### Point defects in crystals that contain aluminium and their distance to the site's neighbours and change in volume per atom

The table below lists distance to the site's neighbours and change in volume per atom for 20 point defects in crystals that contain aluminium. All values are calculated, using PBE in VASP 6.6.1.

| crystal | crystal structure | defect | mean distance to neighbours (Å) | change in volume (%) |
|---|---|---|---|---|
| Ti3Al2MoN2 | P3m1 | O-doped, cell of 32 atoms | 2.12 | -0.1 |
| BaSrAl8 | C2/m | In-doped, cell of 30 atoms | 2.82 | 1.3 |
| AlB4Sb5 | R3m | S-doped, cell of 30 atoms | 2.28 | -1.3 |
| MnAl2Te4 | I-42m | Ge-doped, cell of 28 atoms | 2.77 | 0.5 |
| Al4CoCu2Ir | Cmm2 | Ni-doped, cell of 32 atoms | 2.76 | 0.4 |
| AlGa3As2N2 | P3m1 | Sn-doped, cell of 32 atoms | 2.14 | 2.7 |
| AlFe2B2 | Cmmm | 25% C | 1.65 | -1.0 |
| Al5GaAs6 | Pmm2 | 16.7% Se | 2.58 | 2.1 |
| AlGa2N3 | R3 | 16.7% S | 2.35 | 14.8 |
| NbAlFe2 | Heusler | Ta-doped, cell of 32 atoms | 2.56 | 0.0 |
| AlGa2PN2 | Cm | Sn-doped, cell of 36 atoms | 2.57 | 9.6 |
| Ga3AlN4 | Pmc2_1 | Sn-doped, cell of 32 atoms | 2.11 | 3.8 |
| Al4CuPt | I422 | Sn-doped, cell of 24 atoms | 3.08 | 2.1 |
| Al2Ga2P3N | Pm | 16.7% S | 2.42 | 0.3 |
| Al2InP3 | P3m1 | Ge-doped, cell of 24 atoms | 2.48 | 0.8 |
| AlGaIn2O6 | P-6m2 | Ti-doped, cell of 30 atoms | 2.08 | -1.5 |
| AlGaBiSb | R3m | Si-doped, cell of 28 atoms | 2.47 | -2.7 |
| CsAl3 | I-4m2 | Cd-doped, cell of 24 atoms | 2.73 | 1.3 |
| Al2GaN3 | P3m1 | 8.33% Mg | 2.07 | 1.2 |
| Ti3Nb3Al2C4 | P-3m1 | 16.7% Zn | 3.01 | 0.1 |

The change in volume per atom ranges from -2.7 % for Si-doped AlGaBiSb to 14.8 % for AlGa2N3 with 16.7% S. Sorting by change in volume per atom doesn't put the distances to the site's neighbours in any clear order. Of these crystals, 7 contain nitrogen. Their mean change in volume per atom is 4.6 %, against 0.2 % for the rest.